Below are 8 crystals of space group I-43m. For each one, VASP calculations at the PBE+U level give the formation energy and maximum atomic spin moment shown. Calculations like these leave open whether every crystal in the list can be made, and some of them exist only on paper.

| crystal | formation energy (eV/atom) | max. spin moment of an atom (μB) |
|---|---|---|
| K10EuSn12 | −0.351 | 6.73 |
| Eu3Al4Ni4 | −0.370 | 6.73 |
| Eu6Ir6P17 | −0.714 | 6.68 |
| Mn3Al4O6F6 | −2.668 | 4.62 |
| Mn4Co3O6F6 | −1.865 | 4.39 |
| Mn3Pd4O6F6 | −1.462 | 4.03 |
| Sr4TiCr6O16 | −2.409 | 2.78 |
| Ni3Bi4O6F6 | −2.001 | 1.82 |

If you average the maximum atomic spin moment over the 5 crystals that contain oxygen, you get 3.53 μB. For the remaining crystals you get 6.71 μB. In general, a larger maximum atomic spin moment goes with a higher formation energy in this table. Compare Mn3Al4O6F6 and Mn3Pd4O6F6: the maximum atomic spin moment is 4.62 μB for Mn3Al4O6F6 and 4.03 μB for Mn3Pd4O6F6, while the formation energy is −2.668 eV/atom and −1.462 eV/atom. So Mn3Al4O6F6 has the larger maximum atomic spin moment but a lower formation energy.